Crystals of space group I4/mmm that contain nitrogen and their volume per atom and density

Below are 10 crystals of space group I4/mmm that contain nitrogen. The columns give their volume per atom and density. These values come from PBE calculations in the unnamed code. The mean atomic mass does not come from the calculations. The formula fixes it.

```
crystal,mean atomic mass (u),volume per atom (Å³),density (g/cm³)
Mg3ZrN2,32,14.80,3.59
Sr3N,69,30.32,3.79
Al2BN3,18,7.61,3.88
ScAl3N4,23,9.34,4.04
TiAl3N4,23,8.85,4.33
Al3Ga2N5,29,8.97,5.38
GaIn3Sb2N2,86,20.48,6.95
La2WN4,74,14.54,8.45
Ta3AlN4,78,10.39,12.50
W2N,127,12.09,17.47
```

Sr3N has the largest volume per atom in the table, at 30.32 Å³. Al2BN3 has the smallest, at 7.61 Å³. The volume per atom mostly grows with the mean atomic mass. A few crystals may break this pattern. Compare W2N with Sr3N. The mean atomic mass is higher for W2N, at 127 u against 69 u. The volume per atom of W2N, 12.09 Å³, is nevertheless smaller than that of Sr3N, 30.32 Å³. The mean volume per atom is 9.03 Å³ for the 5 crystals that contain aluminium. It is 18.45 Å³ for the others.